### Crystals that contain manganese: net spin moment per atom, density of states near the Fermi level and degree of spin polarisation near the Fermi level

This table brings together 10 crystals that contain manganese and their net spin moment per atom, density of states near the Fermi level and degree of spin polarisation near the Fermi level. The numbers come from LDA calculations run in SIESTA 5.4.2. For the geometry, we relied on structures that had already been relaxed with rev-vdW-DF2. Unlike the other columns, the mean atomic mass needs no calculation: it comes straight from the formula.

```
crystal      structure  net moment per atom (μB)  DOS within 0.2 eV of the Fermi level (states/eV per atom)  mean atomic mass (u)  degree of spin polarisation (%)
MnCrBr3Cl3          R3                     0.125                                                      0.648                    57                             99.6
MnGe2Te4           R3m                     0.457                                                      0.421                   102                             32.9
MnSnN2            P3m1                     0.558                                                      0.491                    50                             29.5
MnGa2S4            R3m                     0.599                                                      0.326                    46                              5.0
Mn2Ge2O5         P-3m1                     0.631                                                      0.481                    37                             67.7
Mn2TeSe           P4mm                     0.725                                                      0.683                    79                             47.5
MnPSe3             R-3                     0.909                                                      0.416                    65                             47.2
MnGeO2            P4mm                     0.931                                                      0.342                    40                             11.2
Mn2Ge2TeSe3         Pm                     1.194                                                      0.281                    77                             18.8
Mn2PI             P3m1                     2.188                                                      1.204                    67                             65.3
```

If you sort the crystals by degree of spin polarisation near the Fermi level, the density of states near the Fermi level generally climbs along with it, if not at every single step. Not all crystals follow this pattern. The degree of spin polarisation near the Fermi level is higher for MnCrBr3Cl3 (99.6 %) than for Mn2PI (65.3 %), whereas the density of states near the Fermi level of MnCrBr3Cl3 (0.648 states/eV per atom) is lower than that of Mn2PI (1.204 states/eV per atom). No crystal here goes above the degree of spin polarisation near the Fermi level of MnCrBr3Cl3, which is 99.6 %, or below that of MnGa2S4, which is 5.0 %.